We calculated the Debye temperatures of 7 crystals of space group P4/mmm with r2SCAN+rVV10, using VASP, and collected the results in this table. Unlike the other columns, the mean atomic mass is simply worked out from each formula.

```
crystal  mean atomic mass (u)  elastic Debye temperature (K)
YScN2                    40.5                         739.37
BaScO2F                  46.7                         530.56
MgSnSe2                  75.2                         297.28
MgSnTe2                  99.6                         247.69
HgCdTe2                 142.1                         181.43
HgPbTe2                 165.7                         149.00
BaPbBi2                 190.6                         141.40
```

Sorting the crystals by Debye temperature gives exactly the reverse of the order by mean atomic mass, without exception. For the 3 crystals that contain tellurium, the mean Debye temperature comes to 192.71 K. The remaining crystals average 427.15 K. The Debye temperature ranges from 141.40 K for BaPbBi2 up to 739.37 K for YScN2.